## Data set: minimum optical phonon frequency, maximum zone-centre phonon frequency without LO shift and mean nearest-neighbour distance of crystals of three elements

For each of 10 crystals of three elements, the file records the minimum optical phonon frequency, maximum zone-centre phonon frequency without LO shift and mean nearest-neighbour distance as calculated with r2SCAN using the unnamed plane-wave code.

| crystal | structure | min. optical phonon at Γ (cm⁻¹) | max. phonon at Γ, no LO shift (cm⁻¹) | mean nearest-neighbour distance (Å) |
|---|---|---|---|---|
| GeSnO4 | Pmmm | 92 | 863.79 | 1.945 |
| Nb3VC2 | P3m1 | 85 | 631.11 | 2.147 |
| Zn2NiCu | Pmmm | 138 | 245.13 | 2.518 |
| TiNbSi | P3m1 | 196 | 408.71 | 2.525 |
| RbKCl2 | P4/mmm | 47 | 147.77 | 3.235 |
| Al5Sb3P2 | R3m | 44 | 439.71 | 2.492 |
| TiSiO4 | P-6m2 | -38 | 1207.12 | 1.660 |
| Cd5Te2S3 | R3m | 21 | 286.85 | 2.600 |
| EuAlGe | P-6m2 | 65 | 368.43 | 2.749 |
| Zn3CdS4 | Pmm2 | 58 | 333.64 | 2.360 |

Crystals with a higher maximum zone-centre phonon frequency without LO shift generally have a smaller mean nearest-neighbour distance, although the pattern is not without exceptions. One counter-example is EuAlGe, whose maximum zone-centre phonon frequency without LO shift of 368.43 cm⁻¹ is higher than the 245.13 cm⁻¹ of Zn2NiCu. Even so, its mean nearest-neighbour distance is larger, at 2.749 Å compared with 2.518 Å. Imaginary phonon frequencies appear in the table with a minus sign. A structure with one or more of these is not stable in this form.